### A table of computed net spin moment per atom and density of states near the Fermi level for crystals that contain gallium

We report the net spin moment per atom and density of states near the Fermi level of 12 crystals that contain gallium. All values were computed with PBE in GPAW.

<table>
<tr><th>crystal</th><th>net moment per atom (μB)</th><th>DOS within 0.2 eV of the Fermi level (states/eV per atom)</th></tr>
<tr><td>V6GaPb (Pm-3)</td><td>0.2</td><td>1.63</td></tr>
<tr><td>V6GaSi (Pm-3)</td><td>0.2</td><td>1.58</td></tr>
<tr><td>GaNi2Ru (Heusler)</td><td>0.3</td><td>1.44</td></tr>
<tr><td>GaRu3 (P6_3/mmc)</td><td>0.2</td><td>1.37</td></tr>
<tr><td>GaNiPtRe (F-43m)</td><td>0.3</td><td>1.10</td></tr>
<tr><td>V2GaAg4Si (R-3m)</td><td>0.6</td><td>0.93</td></tr>
<tr><td>Mn6GaBi (P-6m2)</td><td>1.3</td><td>0.89</td></tr>
<tr><td>V3Ga2Fe3C2 (P-4m2)</td><td>0.5</td><td>0.87</td></tr>
<tr><td>MnGaPtRu (F-43m)</td><td>1.0</td><td>0.60</td></tr>
<tr><td>Ga2FeAg (Amm2)</td><td>0.6</td><td>0.57</td></tr>
<tr><td>GaCo2Sn (P4/mmm)</td><td>0.3</td><td>0.43</td></tr>
<tr><td>Mn2Al2GaPb (P4mm)</td><td>0.7</td><td>0.37</td></tr>
</table>

A higher density of states near the Fermi level usually goes with a smaller net spin moment per atom in this set. Compare Mn6GaBi with GaCo2Sn. The density of states near the Fermi level is higher for Mn6GaBi (0.89 states/eV per atom against 0.43 states/eV per atom). The net spin moment per atom is larger for Mn6GaBi (1.3 μB against 0.3 μB). Among these crystals, the density of states near the Fermi level is highest for V6GaPb (1.63 states/eV per atom). It is lowest for Mn2Al2GaPb (0.37 states/eV per atom). For the 3 crystals that contain manganese, the density of states near the Fermi level averages 0.62 states/eV per atom. For the others, it averages 1.10 states/eV per atom.